The values in this table were calculated, not taken from elsewhere: Debye temperature and longitudinal speed of sound for 15 crystals that contain zinc, from PBEsol runs in VASP.

<table>
<tr><th>crystal</th><th>structure</th><th>elastic Debye temperature (K)</th><th>longitudinal speed of sound (km/s)</th></tr>
<tr><td>ZnCd2HgTe4</td><td>P-4m2</td><td>165.64</td><td>3.198</td></tr>
<tr><td>MgZnCd2Te4</td><td>P3m1</td><td>172.37</td><td>3.380</td></tr>
<tr><td>ZnCdHgSe3</td><td>Imm2</td><td>186.40</td><td>3.507</td></tr>
<tr><td>MgZnTeSe</td><td>Pmm2</td><td>220.59</td><td>3.998</td></tr>
<tr><td>Zn3HgSe4</td><td>P3m1</td><td>222.86</td><td>3.825</td></tr>
<tr><td>Zn3HgSe4</td><td>P-4m2</td><td>228.89</td><td>3.901</td></tr>
<tr><td>Mg3Zn3TeSe5</td><td>P31m</td><td>233.08</td><td>4.208</td></tr>
<tr><td>Zn2CdHgS4</td><td>Cm</td><td>247.43</td><td>4.276</td></tr>
<tr><td>MgZn3Se4</td><td>P-4m2</td><td>261.34</td><td>4.397</td></tr>
<tr><td>Na4Mg3ZnAs4</td><td>I-42m</td><td>303.24</td><td>4.444</td></tr>
<tr><td>ZrZnIr2</td><td>Heusler</td><td>321.77</td><td>4.813</td></tr>
<tr><td>ZnIrRuSn</td><td>P4mm</td><td>347.21</td><td>4.975</td></tr>
<tr><td>SrCaZnN2</td><td>Cmcm</td><td>396.08</td><td>5.571</td></tr>
<tr><td>MgZn2S3</td><td>P-3m1</td><td>453.89</td><td>6.152</td></tr>
<tr><td>Mg2ZnO3</td><td>P2_1/m</td><td>722.84</td><td>8.014</td></tr>
</table>

Of all the crystals in the table, Mg2ZnO3 came out with the highest Debye temperature, 722.84 K, while ZnCd2HgTe4 came out with the lowest Debye temperature, 165.64 K. There was a general tendency for a higher longitudinal speed of sound to go with a higher Debye temperature. This did not hold for MgZnTeSe compared with Zn3HgSe4 (P3m1). With a higher longitudinal speed of sound of 3.998 km/s against 3.825 km/s, MgZnTeSe still had a lower Debye temperature, 220.59 K against 222.86 K. The 4 crystals that contain cadmium had a mean Debye temperature of 192.96 K, against 337.44 K for the rest.